Calculated values of elastic constant C44, elastic constant C11 and density for 12 crystals of space group Pm-3 follow. Method: SevenNet-l3i5, program: SevenNet.

```
crystal	C44 (GPa)	C11 (GPa)	density (g/cm³)
V6AlAs	46.9	222.0	6.2
V6AlIn	36.8	160.6	6.2
Mn6AlSi	67.8	442.5	7.0
V6InSn	29.7	207.1	7.2
Mn6FeNi	69.1	367.9	8.2
V6FePt	57.8	284.6	8.8
AlInMo6	52.3	396.9	9.3
Ta6InSn	25.5	277.8	14.4
Ta6FeNi	50.1	346.6	14.8
AlW6Si	67.2	376.4	15.3
Ta6AgAu	20.2	295.3	15.9
FeNiW6	58.4	436.0	16.7
```

Of all entries, Mn6AlSi reaches the highest elastic constant C11 (442.5 GPa), while V6AlIn has the lowest (160.6 GPa). Where the elastic constant C44 is higher, the elastic constant C11 is usually higher too. Counterexample: V6AlAs, elastic constant C44 46.9 GPa, elastic constant C11 222.0 GPa, against Ta6AgAu, elastic constant C44 20.2 GPa, elastic constant C11 295.3 GPa. The elastic constant C44 is higher for V6AlAs, the elastic constant C11 lower. V6FePt and FeNiW6 have nearly the same elastic constant C44, 57.8 GPa and 58.4 GPa, but clearly different elastic constants C11, 284.6 GPa and 436.0 GPa. For the remaining entries the mean elastic constant C11 is 367.4 GPa, against 218.6 GPa for the 4 that contain vanadium.